Values of formation energy, density and mean nearest-neighbour distance for crystals of two elements

The following table covers 13 crystals of two elements. It shows their calculated formation energy, density and mean nearest-neighbour distance, obtained with LDA in GPAW.

\begin{tabular}{lrrrr}
\hline
crystal & structure & formation energy (eV/atom) & density (g/cm³) & mean nearest-neighbour distance (Å) \\
\hline
AuBi3 & Cu3Au type & 0.1707 & 13.073 & 3.33 \\
ScAl2 & cubic Laves & -0.5098 & 3.171 & 2.79 \\
AuI & wurtzite & -0.1173 & 8.442 & 2.74 \\
WMo3 & Cmmm & 0.0014 & 12.957 & 2.69 \\
ZnTe & zinc blende & -0.4013 & 6.004 & 2.59 \\
NbAs2 & C2/m & -0.6069 & 7.745 & 2.58 \\
TiGe & NiAs type & -0.4771 & 5.937 & 2.57 \\
AlCu3 & P4/mmm & -0.1986 & 7.771 & 2.53 \\
Ni2Sn & P6\_3/mmc & -0.2183 & 10.068 & 2.47 \\
Si7Ge & Amm2 & 0.0063 & 2.789 & 2.34 \\
RuS2 & P6\_3/mmc & -0.3080 & 5.527 & 2.34 \\
HfN & WC type & -1.7408 & 13.955 & 2.26 \\
Ta2O5 & Cmmm & -3.1737 & 7.814 & 1.92 \\
\hline
\end{tabular}

We find no clear trend connecting formation energy and density for these crystals. For the density, the two ends of the range are HfN and Si7Ge. HfN sits at the top with 13.955 g/cm³, and Si7Ge sits at the bottom with 2.789 g/cm³.